This table gives calculated values of the mean nearest-neighbour distance and band gap for 13 crystals that contain sodium. All calculations were carried out with PBE in VASP.

```
crystal	structure	mean nearest-neighbour distance (Å)	band gap (eV)
NaAu3S2	C2/m	2.428	1.099
NaPdSi2	Cmcm	2.573	0.000
NaAu3	Fm-3m	2.903	0.000
Na5In3O4	Cmmm	2.283	0.000
NaAlGaAgO4	P3m1	2.021	0.509
KNaF2	P4/mmm	2.567	5.446
NaLiNbVS6	R3	2.360	0.710
K2NaScF6	Fm-3m	2.257	6.750
Ba2NaLiSb2	P-62m	3.297	0.719
KNaLi2I2Cl2	R3m	2.916	3.428
Na2Pb2I3Cl3	P-4m2	3.145	1.999
NaPd2	P6_3/mmc	2.827	0.000
Na3LiBr4	P-43m	2.691	4.252
```

The mean nearest-neighbour distance ranges from 2.021 Å for NaAlGaAgO4 to 3.297 Å for Ba2NaLiSb2. In this table there is no clear relation between the mean nearest-neighbour distance and the band gap.